### Energy above the bulk and minimum direct gap in a set of sheets that contain tellurium

Using CP2K with LDA, we calculated the energy above the bulk and minimum direct gap for 14 sheets that contain tellurium. The table shows what came out.

| crystal | form | energy above the bulk (J/m²) | minimum direct gap (eV) |
|---|---|---|---|
| Ga5InTe6 | single layer | 0.156 | 1.723 |
| GaGeTe | single layer | 0.166 | 1.139 |
| In2TeSe | 2 layers | 0.182 | 0.837 |
| ZnPbTe2 | single layer | 0.183 | 1.475 |
| Ga3Te2Se | 2 layers | 0.184 | 1.286 |
| Mo2TeSe3 | single layer | 0.244 | 1.426 |
| Sb4Te3Se3 | 3 layers | 0.269 | 0.163 |
| InSbTe3 | single layer | 0.298 | 0.976 |
| InGeSbTe4 | single layer | 0.306 | 0.689 |
| Bi2TeSe2 | 2 layers | 0.314 | 0.659 |
| ScSbTeSe2 | single layer | 0.324 | 0.682 |
| ScGeBiTe4 | single layer | 0.346 | 0.860 |
| BiSbTe2Se | 3 layers | 0.376 | 0.236 |
| BiSbTe2S | 2 layers | 0.447 | 0.404 |

The energy above the bulk spans from 0.156 J/m² for Ga5InTe6 to 0.447 J/m² for BiSbTe2S. Crystals with a higher energy above the bulk mostly have a smaller minimum direct gap.

Not every pair fits. ScGeBiTe4 has an energy above the bulk of 0.346 J/m² and Sb4Te3Se3 one of 0.269 J/m², so the energy above the bulk of ScGeBiTe4 is higher, but the minimum direct gap of ScGeBiTe4 is larger: 0.860 eV, compared with 0.163 eV for Sb4Te3Se3. Likewise, Mo2TeSe3 has a higher energy above the bulk than In2TeSe (0.244 J/m² and 0.182 J/m², respectively), while its minimum direct gap is larger (1.426 eV against 0.837 eV).